The table lists the distance to the site's neighbours and change in volume per atom of 16 point defects in crystals that contain manganese, which we calculate with MACE-MPA-0 in MACE 0.3.16.

\begin{tabular}{lrrrr}
\hline
crystal & crystal structure & defect & mean distance to neighbours (Å) & change in volume (\%) \\
\hline
MnSe & Immm & Cl-doped, +2\% biaxial strain in the (11-20) plane, cell of 36 atoms & 2.819 & 0.2 \\
Mn3Al10 & P6\_3/mmc & Si-doped, cell of 26 atoms & 2.784 & -0.7 \\
Mn3Al3Ir2 & P-6m2 & 8.33\% Zn & 2.681 & -0.1 \\
MnS & R-3m & Se-doped, cell of 28 atoms & 2.660 & 1.7 \\
MnFe2Ni9 & P4/mmm & 5.56\% Au & 2.606 & 3.2 \\
Mn2SiS4 & Pnma & Sb-doped, cell of 28 atoms & 2.595 & 1.9 \\
MgMnCr4Se8 & F-43m & Ti-doped, cell of 28 atoms & 2.592 & 0.4 \\
MnAl2Si & P6\_3/mmc & Fe-doped, cell of 32 atoms & 2.565 & -0.3 \\
Mn3Fe3Ge2 & Amm2 & 8.33\% Co & 2.547 & 0.6 \\
Mn2As & P4/nmm & Ge-doped, cell of 24 atoms & 2.539 & 0.1 \\
MnFe2Ni2 & I4mm & 10\% Co & 2.521 & -0.1 \\
SmMn2Si2 & I4/mmm & 25\% Mo, −3\% biaxial strain in the (001) plane & 2.474 & 2.7 \\
MnFe & CsCl type & 12.5\% Ni & 2.456 & 0.3 \\
KMnF3 & cubic perovskite & 14.3\% Cu & 2.144 & -1.8 \\
MnNiO3 & R-3 & 12.5\% Mg & 2.055 & -0.8 \\
Na2Mn3O7 & P-1 & N-doped, cell of 24 atoms & 2.051 & 1.4 \\
\hline
\end{tabular}

In this table, the distance to the site's neighbours and the change in volume per atom show no clear relation.